## Crystals that contain copper: density of states near the Fermi level and Fermi velocity

Listed here are 13 crystals that contain copper with their density of states near the Fermi level and Fermi velocity, each obtained from an rSCAN calculation in VASP. Relaxation of the structures had been done with r2SCAN before this step.

| crystal | structure | DOS within 0.2 eV of the Fermi level (states/eV per atom) | mean Fermi velocity (×10⁵ m/s) |
|---|---|---|---|
| TiCu2Mo | P4mm | 1.03 | 2.1 |
| TiCu2W | P4mm | 1.08 | 2.3 |
| ZnCuTeS | R3m | 0.39 | 4.8 |
| CuAgPt2 | P4/mmm | 0.68 | 4.8 |
| NiCu2 | Immm | 0.53 | 5.0 |
| CoCu | NiAs type | 0.54 | 5.0 |
| NiCu2Sn | P-6m2 | 0.58 | 6.0 |
| SrGaCu2 | R-3m | 0.44 | 6.7 |
| AlCuPt2 | P4/mmm | 0.19 | 6.8 |
| Cu2PdSn | P-6m2 | 0.44 | 7.9 |
| LiCu3 | I4/mmm | 0.29 | 9.4 |
| Cu2AgSn | P-6m2 | 0.40 | 9.9 |
| Cu2AuSn | P-6m2 | 0.41 | 10.1 |

Looking across the table, density of states near the Fermi level tends to fall as Fermi velocity rises, although the trend is not strict. For Cu2AuSn and AlCuPt2, things go the other way: Cu2AuSn leads in Fermi velocity with 10.1 ×10⁵ m/s against 6.8 ×10⁵ m/s, but its density of states near the Fermi level is higher, at 0.41 states/eV per atom compared with 0.19 states/eV per atom.